## Films that contain sulfur: minimum direct gap and ionisation energy

Here are 12 films that contain sulfur. The minimum direct gap and ionisation energy in each row come from HSE06 calculations run in VASP 6.6.1. The geometries come from an earlier relaxation with PBEsol, not from the method used for the values.

```json
[
  {"crystal": "InTlS2(11-20)", "crystal structure": "R-3m", "film": "3.8 Å", "minimum direct gap (eV)": 2.62, "ionisation energy (eV)": 6.38},
  {"crystal": "MgCdTeS(11-20)", "crystal structure": "R3m", "film": "6.5 Å", "minimum direct gap (eV)": 2.85, "ionisation energy (eV)": 6.28},
  {"crystal": "CdPbS2(100)", "crystal structure": "Pmn2_1", "film": "7.7 Å", "minimum direct gap (eV)": 2.42, "ionisation energy (eV)": 5.69},
  {"crystal": "PdSeS(010)", "crystal structure": "P2_1/c", "film": "8.5 Å", "minimum direct gap (eV)": 0.95, "ionisation energy (eV)": 5.28},
  {"crystal": "Cu2SnS3(010)", "crystal structure": "Cc", "film": "17.2 Å", "minimum direct gap (eV)": 0.88, "ionisation energy (eV)": 5.62},
  {"crystal": "ZnS(110)", "crystal structure": "zinc blende", "film": "3.8 Å", "minimum direct gap (eV)": 3.99, "ionisation energy (eV)": 6.76},
  {"crystal": "InS(001)", "crystal structure": "Pnnm", "film": "7.9 Å", "minimum direct gap (eV)": 2.18, "ionisation energy (eV)": 5.93},
  {"crystal": "Sn2SeS(11-20)", "crystal structure": "R-3m", "film": "8.3 Å", "minimum direct gap (eV)": 1.31, "ionisation energy (eV)": 4.84},
  {"crystal": "AgBiS2(11-20)", "crystal structure": "R-3m", "film": "4.1 Å", "minimum direct gap (eV)": 3.11, "ionisation energy (eV)": 5.85},
  {"crystal": "Pb2SeS(11-20)", "crystal structure": "P3m1", "film": "4.2 Å", "minimum direct gap (eV)": 2.26, "ionisation energy (eV)": 5.13},
  {"crystal": "Mg3Hg2SeS4(11-20)", "crystal structure": "R3m", "film": "6.2 Å", "minimum direct gap (eV)": 2.62, "ionisation energy (eV)": 6.20},
  {"crystal": "MgZn2S3(11-20)", "crystal structure": "P3m1", "film": "7.7 Å", "minimum direct gap (eV)": 3.90, "ionisation energy (eV)": 6.86}
]
```

The minimum direct gap ranges from 0.88 eV for Cu2SnS3(010) up to 3.99 eV for ZnS(110). Crystals with a higher ionisation energy mostly have a larger minimum direct gap too.

Compare InTlS2(11-20) and AgBiS2(11-20). The ionisation energy of InTlS2(11-20) is higher, 6.38 eV against 5.85 eV, but its minimum direct gap is smaller: 2.62 eV against 3.11 eV. Compare Cu2SnS3(010) with Sn2SeS(11-20) as well. The ionisation energy is higher for Cu2SnS3(010) (5.62 eV) than for Sn2SeS(11-20) (4.84 eV), and still the minimum direct gap of Cu2SnS3(010) is smaller: 0.88 eV against 1.31 eV. CdPbS2(100) (ionisation energy 5.69 eV) and Cu2SnS3(010) (ionisation energy 5.62 eV) are nearly level in ionisation energy. In minimum direct gap they differ clearly, 2.42 eV against 0.88 eV.